Table of electron affinity and minimum direct gap for films with (001) faces

This entry recorded the electron affinity and minimum direct gap of 12 films with (001) faces. All values were calculated at the LDA level with Quantum ESPRESSO. The geometries used here came from an earlier relaxation with PBEsol.

```
crystal         crystal structure                     film  electron affinity (eV)  minimum direct gap (eV)
GaInO3(001)                  C2/m                   11.8 Å                   6.322                     0.59
NbNO(001)                  P2_1/c                    7.6 Å                   5.559                     1.62
Te11Se(001)                    C2                    5.9 Å                   5.105                     0.88
SnTe(001)               rock salt                   15.7 Å                   4.142                     0.19
RbTcO4(001)                I4_1/a                    6.5 Å                   4.093                     3.63
PbTe(001)                       –  10 Å, Pb at the surface                   4.046                     0.70
PbS(001)                rock salt                    8.9 Å                   3.834                     0.83
AlGaSi2O7(001)                  –   9 Å, Ga at the surface                   3.104                     3.99
MgSiO3(001)                  C2/c                    4.9 Å                   2.747                     3.38
NaBr(001)               rock salt                   11.9 Å                   2.577                     4.02
BaCl2(001)                      –   9 Å, Cl at the surface                   1.919                     5.16
Ba2Cl3F(001)                    –    9 Å, F at the surface                   1.547                     4.82
```

A larger electron affinity mostly went together with a smaller minimum direct gap. The tendency did not hold for NbNO(001) and PbTe(001). With a larger electron affinity (5.559 eV against 4.046 eV), NbNO(001) nevertheless had the larger minimum direct gap of the two (1.62 eV against 0.70 eV). For RbTcO4(001) the electron affinity came to 4.093 eV and for PbTe(001) to 4.046 eV, almost the same, yet the minimum direct gap was 3.63 eV for RbTcO4(001) and 0.70 eV for PbTe(001). Of the crystals listed, GaInO3(001) had the largest electron affinity, 6.322 eV, and Ba2Cl3F(001) had the smallest electron affinity, 1.547 eV.